# Comparison of crystals of space group Cm by formation energy and volume per atom

The table lists formation energy and volume per atom for 19 crystals of space group Cm, calculated with rVV10 in the unnamed code. Mean atomic masses come from the chemical formulas, not from the calculations.

```
crystal        formation energy (eV/atom)  volume per atom (Å³)  mean atomic mass (u)
Ge3Sn5Te4                            0.02                  34.4                 110.2
Ge7SnTe4                             0.02                  30.2                  94.8
PtGe4Te4S                           -0.12                  26.8                 102.8
NbMoTe4                             -0.27                  27.1                 116.5
Cd3Sn3Te3SeS2                       -0.40                  27.9                 101.6
AlGa2Tl3Se3S3                       -0.40                  26.9                  92.7
Pt2WSnS8                            -0.45                  20.9                  79.1
GaIn5Se6                            -0.49                  29.8                  93.1
TaMoSe4                             -0.66                  22.0                  98.8
NbMoSe4                             -0.69                  21.9                  84.1
NbSnSeS3                            -0.73                  23.9                  64.5
Al2B4PN5                            -0.81                  12.4                  16.5
Hg3BiSbS2Cl8                        -0.85                  27.2                  85.3
Zr3HfSe12                           -1.01                  24.7                  87.5
NbMoS4                              -1.06                  19.1                  52.8
Hf2TeSe3                            -1.14                  27.4                 120.2
Ti3TeS5                             -1.17                  21.2                  47.9
Zn5Ge3O8                            -1.21                  14.7                  42.0
Sc4Te2Se3S                          -1.52                  25.6                  70.4
```

At the top in volume per atom stands Ge3Sn5Te4 with 34.4 Å³, at the bottom Al2B4PN5 with 12.4 Å³. Crystals with a larger volume per atom tend to have a higher mean atomic mass as well. Not every pair follows the rule. The volume per atom of Ge7SnTe4 is larger than that of NbMoTe4, 30.2 Å³ against 27.1 Å³, yet its mean atomic mass, 94.8 u, is lower than that of NbMoTe4, 116.5 u. Hg3BiSbS2Cl8 and TaMoSe4 likewise go against the tendency. The volume per atom of Hg3BiSbS2Cl8 is larger (27.2 Å³ against 22.0 Å³), while its mean atomic mass is lower (85.3 u against 98.8 u for TaMoSe4). Going down the group, each step increases the volume per atom: NbMoS4 19.1 Å³, NbMoSe4 21.9 Å³, NbMoTe4 27.1 Å³.